Minimum direct gaps across a set of crystals of space group R3c

Using HSE06 in VASP 6.6.1, minimum direct gaps were calculated for 9 crystals of space group R3c, and the table gives the results. All structures come from an earlier relaxation with PBEsol, a different method. Mean atomic masses are taken from the formula and are not results of the calculations.

| crystal | minimum direct gap (eV) | mean atomic mass (u) |
|---|---|---|
| AlBiS3 | 2.561 | 66.43 |
| SiPbS3 | 2.105 | 66.29 |
| CrBiO3 | 3.533 | 61.79 |
| ScBiO3 | 4.261 | 60.39 |
| LaScO3 | 6.000 | 46.37 |
| CrSbO3 | 3.772 | 44.35 |
| SrTiO3 | 3.635 | 36.70 |
| TiZnO3 | 4.506 | 32.25 |
| ScCrO3 | 4.616 | 28.99 |

As a rule, a higher mean atomic mass goes with a smaller minimum direct gap in this table. Against the trend, the minimum direct gap of ScBiO3 (4.261 eV) is larger than that of SrTiO3 (3.635 eV), even though the mean atomic mass of ScBiO3 is higher, 60.39 u against 36.70 u.

LaScO3 and TiZnO3 also go against the tendency. The mean atomic mass of LaScO3 is higher, 46.37 u compared with 32.25 u, but the minimum direct gap of LaScO3 is larger, 6.000 eV compared with 4.506 eV. The minimum direct gap is largest for LaScO3 (6.000 eV) and smallest for SiPbS3 (2.105 eV). The 3 crystals that contain scandium have a mean minimum direct gap of 4.959 eV, the others one of 3.352 eV.